Calculated minimum direct gap and effective electron mass for crystals that contain sulfur

I calculated the minimum direct gap and effective electron mass of 12 crystals that contain sulfur with LDA, using GPAW 26.7.0, and the table lists the results. The structures used here had been relaxed beforehand with PBE+D3(BJ), not with the method of the calculations themselves. The mean atomic mass in the table is not a result of the calculations. It follows directly from the formula.

```
crystal     structure  mean atomic mass (u)  minimum direct gap (eV)  electron mass (mₑ)
Ga3InSe3S        P3m1                    74                      0.5                0.10
BiSbS3         P2_1/m                    85                      0.4                0.20
In2SeS           C2/m                    85                      0.7                0.24
Sn5Se7S3           Cm                    83                      0.5                0.27
Pt2Sn2SeS7       P3m1                    78                      1.1                0.37
W2TeS3           P3m1                    99                      1.1                0.43
ZrPtS4           P2/m                    69                      0.7                0.43
WS2          P6_3/mmc                    83                      1.8                0.49
PtSnS4           P3m1                    74                      1.4                0.55
Mo4Se3S5         P3m1                    65                      0.8                0.66
HgS            P3_221                   116                      1.2                0.86
Y2SeS2          P-3m1                    64                      1.8                0.89
```

Where one crystal has a larger minimum direct gap than another, its effective electron mass is usually larger too. The tendency does not hold for WS2 and HgS: with 1.8 eV the minimum direct gap of WS2 is larger than the 1.2 eV of HgS, while the effective electron mass of WS2, 0.49 mₑ, is smaller than that of HgS, 0.86 mₑ. No crystal here exceeds the effective electron mass of Y2SeS2, which is 0.89 mₑ, and none falls below that of Ga3InSe3S, which is 0.10 mₑ.